I've put the work function and density of states near the Fermi level of 8 films with (11-20) faces into the table below. The figures come from PW91 calculations run in VASP. I should mention that the crystal structures were relaxed beforehand with PBEsol, not with the method used here.

```json
[
  {"crystal": "MoP(11-20)", "crystal structure": "WC type", "film": "8.0 Å", "work function (eV)": 4.564, "DOS within 0.2 eV of the Fermi level (states/eV per atom)": 0.931},
  {"crystal": "TaNbC2(11-20)", "crystal structure": "P-6m2", "film": "7.6 Å", "work function (eV)": 3.845, "DOS within 0.2 eV of the Fermi level (states/eV per atom)": 0.409},
  {"crystal": "TaPbSe2(11-20)", "crystal structure": "P-6m2", "film": "5.1 Å", "work function (eV)": 4.458, "DOS within 0.2 eV of the Fermi level (states/eV per atom)": 0.564},
  {"crystal": "CoCu2(11-20)", "crystal structure": "CdI2 type", "film": "6.2 Å", "work function (eV)": 4.495, "DOS within 0.2 eV of the Fermi level (states/eV per atom)": 0.879},
  {"crystal": "NbN(11-20)", "crystal structure": "WC type", "film": "10.3 Å", "work function (eV)": 4.112, "DOS within 0.2 eV of the Fermi level (states/eV per atom)": 0.456},
  {"crystal": "WP(11-20)", "crystal structure": "WC type", "film": "8.0 Å", "work function (eV)": 4.710, "DOS within 0.2 eV of the Fermi level (states/eV per atom)": 0.714},
  {"crystal": "Nb2CN(11-20)", "crystal structure": "P3m1", "film": "8.1 Å", "work function (eV)": 3.869, "DOS within 0.2 eV of the Fermi level (states/eV per atom)": 0.541},
  {"crystal": "RhRu(11-20)", "crystal structure": "R-3m", "film": "4.0 Å", "work function (eV)": 4.504, "DOS within 0.2 eV of the Fermi level (states/eV per atom)": 1.495}
]
```

In most cases a larger work function goes with a higher density of states near the Fermi level, although there are exceptions. WP(11-20) goes against this: its work function is larger than that of RhRu(11-20) (4.710 eV against 4.504 eV), yet its density of states near the Fermi level is lower (0.714 states/eV per atom against 1.495 states/eV per atom).

The work function hardly differs between CoCu2(11-20) (4.495 eV) and RhRu(11-20) (4.504 eV), whereas the density of states near the Fermi level does: 0.879 states/eV per atom for CoCu2(11-20), 1.495 states/eV per atom for RhRu(11-20). Split the table into the 3 crystals that contain niobium and the rest, and the mean work function is 3.942 eV in the first group and 4.546 eV in the second.